### Table of elastic constant C13 and elastic constant C11, crystals of space group R3m that contain sulfur

For 13 crystals of space group R3m that contain sulfur, the elastic constant C13 and elastic constant C11 were calculated with PBEsol using the unnamed code. The results are collected in the following table.

| crystal | C13 (GPa) | C11 (GPa) |
|---|---|---|
| Cd3HgTe3S | 29.5 | 69 |
| Zn5Cd2Te6S | 31.0 | 77 |
| Zn5Hg2Te6S | 31.7 | 76 |
| Hg5Te2Se2S | 33.5 | 70 |
| Cd5Te2Se2S | 33.6 | 71 |
| Zn5Te2Se2S | 35.1 | 101 |
| Mg2Cd2TeS3 | 35.4 | 80 |
| Al2CS | 35.6 | 224 |
| Cd5TeSeS3 | 38.5 | 76 |
| Zn2Cd2TeS3 | 40.1 | 86 |
| ZnCd3SeS3 | 44.0 | 94 |
| NaMoSO | 55.6 | 216 |
| CuAg3Ge4P4S4 | 59.3 | 100 |

A higher elastic constant C13 generally goes together with a higher elastic constant C11 in this table. The tendency does not hold for Cd5Te2Se2S and Zn5Cd2Te6S. Although the elastic constant C13 of Cd5Te2Se2S is higher (33.6 GPa, compared with 31.0 GPa), its elastic constant C11 of 71 GPa is lower than the 77 GPa of Zn5Cd2Te6S. The same departure is seen for Cd5TeSeS3 relative to Zn5Te2Se2S. Although Cd5TeSeS3 has the higher elastic constant C13 (38.5 GPa against 35.1 GPa for Zn5Te2Se2S), its elastic constant C11, 76 GPa, is lower than that of Zn5Te2Se2S, which is 101 GPa. Zn5Te2Se2S and Al2CS have nearly the same elastic constant C13 (35.1 GPa and 35.6 GPa) but clearly different values of the elastic constant C11 (101 GPa and 224 GPa). For the 9 entries that contain tellurium, the elastic constant C13 averages 34.3 GPa. The remaining entries average 48.6 GPa.